For 8 point defects in crystals that contain oxygen, the change in volume per atom and density of states near the Fermi level were calculated with PBE using VASP 6.6.1, and the results are collected in the table below.

| crystal | crystal structure | defect | change in volume (%) | DOS within 0.4 eV of the Fermi level (states/eV per atom) |
|---|---|---|---|---|
| TiO | P-62m | Bi-doped, cell of 36 atoms | 4.8 | 0.25 |
| Sr2TiTaO6 | P4/mmm | 12.5% Bi | 0.7 | 0.27 |
| Ba2TiNbO6 | P4/mmm | 8.33% Cl | 6.1 | 0.28 |
| BaYCu2O5 | P4/mmm | Co-doped, cell of 36 atoms | 0.1 | 0.43 |
| KIr4O8 | I4/m | 6.25% F | 0.1 | 0.48 |
| CoPdO2 | R-3m | 12.5% N | −0.3 | 0.50 |
| Sr2Co2O5 | P4/mmm | 12.5% Mn | 0.7 | 0.53 |
| ZrTi2O | Cmmm | 25% W | −4.1 | 0.80 |

Crystals with a larger change in volume per atom generally have a lower density of states near the Fermi level, although the trend is not without exceptions. For Sr2Co2O5 with 12.5% Mn and Co-doped BaYCu2O5 the pattern is reversed: Sr2Co2O5 with 12.5% Mn has the larger change in volume per atom (0.7 % vs 0.1 %) but the higher density of states near the Fermi level (0.53 states/eV per atom vs 0.43 states/eV per atom). The largest change in volume per atom in the table belongs to Ba2TiNbO6 with 8.33% Cl, at 6.1 %, and the smallest to ZrTi2O with 25% W, at −4.1 %.